Films that contain aluminium compared by mean nearest-neighbour distance and surface energy

For 11 films that contain aluminium, the table gives the mean nearest-neighbour distance and surface energy as calculated with PET-MAD-S 1.6+D3(BJ) in UPET.

```
crystal            crystal structure    film  mean nearest-neighbour distance (Å)  surface energy (J/m²)
YSc2Al2N5(100)                  C2/m  18.4 Å                                 2.04                   3.47
VAlC2(11-20)                     R3m   8.1 Å                                 1.86                   2.31
InAlN2(11-20)                   P3m1   8.3 Å                                 1.91                   1.76
Sc4AlInN6(010)                  Cmmm   6.7 Å                                 2.12                   1.49
Al2GaP3(11-20)                  P3m1   5.8 Å                                 2.32                   1.17
Al2BAsP2(100)                  I-4m2   7.3 Å                                 2.18                   1.03
Al2In2As3P(010)                   Cm  10.3 Å                                 2.44                   0.85
Al2SeS(100)                   Pmn2_1   5.6 Å                                 2.26                   0.84
Al2GaBSb2As2(010)                 Cm  10.0 Å                                 2.31                   0.81
AlGaInAs3(11-20)                P3m1  10.4 Å                                 2.46                   0.79
Al2GaIn2Sb5(100)                Imm2   6.8 Å                                 2.68                   0.68
```

A larger mean nearest-neighbour distance largely goes together with a lower surface energy, though not for every pair of crystals. Compared with Al2SeS(100), Al2GaP3(11-20) has a larger mean nearest-neighbour distance (2.32 Å against 2.26 Å) but a higher surface energy (1.17 J/m² against 0.84 J/m²), contrary to the trend. The mean nearest-neighbour distance ranges from 1.86 Å for VAlC2(11-20) to 2.68 Å for Al2GaIn2Sb5(100).